Table of bulk modulus and volume per atom for crystals of space group R-3m

For 17 crystals of space group R-3m, the bulk modulus and volume per atom given below were calculated with PBEsol using VASP 6.6.1.

```
crystal   bulk modulus (GPa)  volume per atom (Å³)
TaAl2B6                229.6                 8.702
Hf2VB6                 269.1                 9.129
Zr2TiB6                252.7                 9.579
Mg2HfB6                188.0                 9.599
AlGa3H12                32.7                12.023
LaZrN2                 193.8                14.242
MgPd                   100.6                16.059
Li9P2N                  34.6                16.273
CuBiO2                 107.3                17.084
LiScS2                  59.7                17.290
Al4Ga3Tl                61.4                18.389
ZrHf                   102.9                21.864
AuSn                    70.7                22.266
LuTeF                   65.3                22.551
Sn2TeS                  53.4                27.126
CsLaCl4                 23.8                32.545
K4HgAs2                 16.2                37.302
```

- Crystals with a higher bulk modulus generally have a smaller volume per atom.
- Take ZrHf and AlGa3H12. The bulk modulus of ZrHf is higher, 102.9 GPa against 32.7 GPa, but its volume per atom, 21.864 Å³, is larger than that of AlGa3H12, 12.023 Å³.
- A mean bulk modulus of 234.8 GPa applies to the 4 crystals that contain boron, while the rest average 71.0 GPa.